## Formation energy and mean nearest-neighbour distance of crystals of space group R3m, a worked exercise

We begin with a table of 10 crystals of space group R3m, giving the formation energy and mean nearest-neighbour distance of each as calculated with BLYP in the program SIESTA 5.4.2.

| crystal | formation energy (eV/atom) | mean nearest-neighbour distance (Å) |
|---|---|---|
| K2TaNbO6 | −2.820 | 2.110 |
| Hf4SeS7 | −1.748 | 2.593 |
| Be4CdS5 | −0.938 | 2.159 |
| Al4AsP3 | −0.857 | 2.433 |
| SrHfNi2Sb2 | −0.574 | 2.658 |
| ScTaPd2Si2 | −0.549 | 2.597 |
| ScTaPd2Ge2 | −0.536 | 2.634 |
| SrTiNi2Sb2 | −0.526 | 2.589 |
| ScTaPd2Sn2 | −0.482 | 2.732 |
| ScTaPd2Pb2 | −0.267 | 2.780 |

As a general tendency, where the formation energy is higher, the mean nearest-neighbour distance is larger too. This does not hold for every pair. Although the formation energy of SrTiNi2Sb2 (−0.526 eV/atom) is higher than that of SrHfNi2Sb2 (−0.574 eV/atom), the mean nearest-neighbour distance of SrTiNi2Sb2 is smaller: 2.589 Å against 2.658 Å.

A further case runs against the trend. For Al4AsP3 the formation energy is −0.857 eV/atom and for Hf4SeS7 it is −1.748 eV/atom, so Al4AsP3 has the higher formation energy. Even so, the mean nearest-neighbour distance of Al4AsP3, 2.433 Å, is smaller than the 2.593 Å of Hf4SeS7. The series ScTaPd2Si2 2.597 Å, ScTaPd2Ge2 2.634 Å, ScTaPd2Sn2 2.732 Å, ScTaPd2Pb2 2.780 Å shows the mean nearest-neighbour distance growing steadily as one element is replaced by the next one down its group.

Calculations of this kind do not show whether all of these crystals can be made, and some of them exist only on paper.